### The maximum gap near the Fermi level and maximum atomic spin moment of point defects in crystals that contain oxygen

The table collects calculated maximum gap near the Fermi level and maximum atomic spin moment for 10 point defects in crystals that contain oxygen. The method was PBEsol, and the program VASP 6.6.1.

```
crystal        crystal structure                                               defect  max. gap near the Fermi level (eV)  max. spin moment of an atom (μB)
MgZnSi2O6                     R3                     F interstitial, cell of 41 atoms                                 2.1                             0.493
SrTiGeO5                  P2_1/c            O vacancy (site 4 of 5), cell of 31 atoms                                 2.6                             0.540
Ti4PbP6O24                   R-3           Ti vacancy (site 2 of 2), cell of 34 atoms                                 2.4                             0.476
SrTiO3                      Amm2                            V-doped, cell of 30 atoms                                 1.4                             0.602
ScFeO3                       R32  O vacancy (next to 2 Fe and 2 Sc), cell of 39 atoms                                 0.6                             3.679
KBe2BO3F2                    R32                            H-doped, cell of 36 atoms                                 5.0                             0.187
MnAlInO4                    Imma                     O interstitial, cell of 29 atoms                                 0.5                             4.414
MgZn2O3                       Cm           Mg vacancy (site 2 of 2), cell of 35 atoms                                 1.5                             0.241
K3NdP2O8                  P2_1/m            O vacancy (site 6 of 6), cell of 27 atoms                                 1.1                             2.844
Ba4Zr2HfTiO12               I4mm                                              8.33% N                                 1.8                             0.468
```

There is a tendency for maximum atomic spin moment and maximum gap near the Fermi level to run in opposite directions: a larger maximum atomic spin moment generally comes with a smaller maximum gap near the Fermi level. Compare the O vacancy in SrTiGeO5 with the Mg vacancy in MgZn2O3. The maximum atomic spin moment of the O vacancy in SrTiGeO5 is 0.540 μB, that of the Mg vacancy in MgZn2O3 0.241 μB, and yet the maximum gap near the Fermi level of the O vacancy in SrTiGeO5 (2.6 eV) is larger than that of the Mg vacancy in MgZn2O3 (1.5 eV). Of all the crystals listed, H-doped KBe2BO3F2 has the largest maximum gap near the Fermi level (5.0 eV) and the O interstitial in MnAlInO4 the smallest (0.5 eV).